### Calculated band gap, surface energy, ionisation energy and electron affinity for films with (11-20) faces

Here are 18 films with (11-20) faces, each with its band gap, surface energy, ionisation energy and electron affinity as calculated by PBEsol. The calculations were run in VASP.

```
crystal	crystal structure	film	band gap (eV)	surface energy (J/m²)	ionisation energy (eV)	electron affinity (eV)
Al4SbAs2P(11-20)	R3m	10.2 Å	0.4	0.70	5.025	4.6
InCuO2(11-20)	R-3m	5.0 Å	0.4	1.01	4.682	4.3
MgTiIn2N4(11-20)	P-6m2	8.8 Å	0.4	1.35	4.443	4.0
InAlN2(11-20)	P3m1	5.0 Å	0.7	1.67	5.187	4.5
ScInN2(11-20)	P3m1	5.3 Å	0.9	1.59	4.479	3.6
AlSb(11-20)	wurtzite	13.1 Å	1.0	0.57	4.933	3.9
In2CS(11-20)	P3m1	3.8 Å	1.1	0.70	5.156	4.1
Al5As2P3(11-20)	R3m	7.9 Å	1.2	0.88	5.590	4.4
YAlN2(11-20)	R-3m	9.6 Å	1.4	1.87	3.322	2.0
YNbSN2(11-20)	P-6m2	3.6 Å	1.4	0.89	6.113	4.7
Li4NCl(11-20)	R-3m	7.2 Å	1.5	0.58	3.499	2.0
AgHF2(11-20)	R-3m	9.2 Å	1.7	0.19	5.805	4.1
MgGaInO4(11-20)	R3m	8.4 Å	1.8	1.24	6.028	4.2
HfCdO3(11-20)	R3c	5.5 Å	2.1	1.18	6.004	3.9
MgZnSe2(11-20)	R3m	10.2 Å	2.1	0.44	5.890	3.8
CaMgTe2(11-20)	P3m1	9.5 Å	2.5	0.30	5.484	3.0
KBrO3(11-20)	R3m	11.9 Å	3.9	0.16	6.569	2.7
RbAsF6(11-20)	R-3	7.6 Å	5.4	0.07	9.468	4.1
```

There is a general tendency in the table for a higher ionisation energy to go along with a larger band gap. The tendency does not hold everywhere. Compared with Li4NCl(11-20), InAlN2(11-20) has a higher ionisation energy (5.187 eV against 3.499 eV) but a smaller band gap (0.7 eV against 1.5 eV). The tendency does not hold for Al4SbAs2P(11-20) and YAlN2(11-20) either. Here Al4SbAs2P(11-20) is the crystal with the higher ionisation energy, 5.025 eV as opposed to 3.322 eV, while its band gap (0.4 eV) is smaller than that of YAlN2(11-20) (1.4 eV). The 6 crystals that contain indium have a mean band gap of 0.9 eV, while the rest average 2.0 eV.